### Net spin moment per atom and volume per atom across crystals of space group P6/mmm

We calculated the net spin moment per atom and volume per atom of 14 crystals of space group P6/mmm with PBEsol, using GPAW, and collected the results in the table below.

| crystal | net moment per atom (μB) | volume per atom (Å³) |
|---|---|---|
| CeGa2 | 0.1 | 21.281 |
| LaRu3Pb2 | 0.1 | 20.532 |
| FePb | 1.1 | 19.114 |
| FeCoSn2 | 0.4 | 16.777 |
| CeZn5 | 0.1 | 16.706 |
| AgRu3Si2 | 0.3 | 15.342 |
| FeNiGe2 | 0.3 | 13.834 |
| AlCo | 0.3 | 13.732 |
| LaNi5 | 0.2 | 13.715 |
| HfFe6Ge6 | 0.6 | 13.058 |
| MgGa6Co6 | 0.3 | 12.974 |
| FeSi | 0.6 | 12.754 |
| ZrFe6Si6 | 0.6 | 12.075 |
| GaFe2 | 0.0 | 12.056 |

The volume per atom does not follow the net spin moment per atom in any clear way.